Calculated band gap, bulk modulus and volume per atom of crystals that contain lead

The table lists the band gap, bulk modulus and volume per atom of 7 crystals that contain lead. We calculate all values with PBE in the unnamed code.

| crystal | structure | band gap (eV) | bulk modulus (GPa) | volume per atom (Å³) |
|---|---|---|---|---|
| NbPbO3 | cubic perovskite | 0.000 | 177.87 | 13.63 |
| CaZr2PbO6 | Cmmm | 2.980 | 148.71 | 13.98 |
| ZrTi2Pb3O9 | P-3m1 | 2.151 | 117.61 | 13.35 |
| Ba2SnPbO6 | P4/mmm | 0.000 | 111.44 | 15.49 |
| Si2Ge2PbC | P3m1 | 0.000 | 56.40 | 19.16 |
| SiGe4Pb3 | P-43m | 0.000 | 41.14 | 30.15 |
| MgSnPb4Te6 | P-3m1 | 0.630 | 39.99 | 33.54 |

A larger volume per atom mostly goes with a lower bulk modulus in this set. One exception is NbPbO3: its volume per atom is larger than that of ZrTi2Pb3O9 (13.63 Å³ against 13.35 Å³), yet its bulk modulus is higher (177.87 GPa against 117.61 GPa). With 177.87 GPa, NbPbO3 reaches the highest bulk modulus of the set. MgSnPb4Te6 marks the other end with 39.99 GPa. With PBE, volumes tend to exceed measured values slightly, which lowers the densities slightly.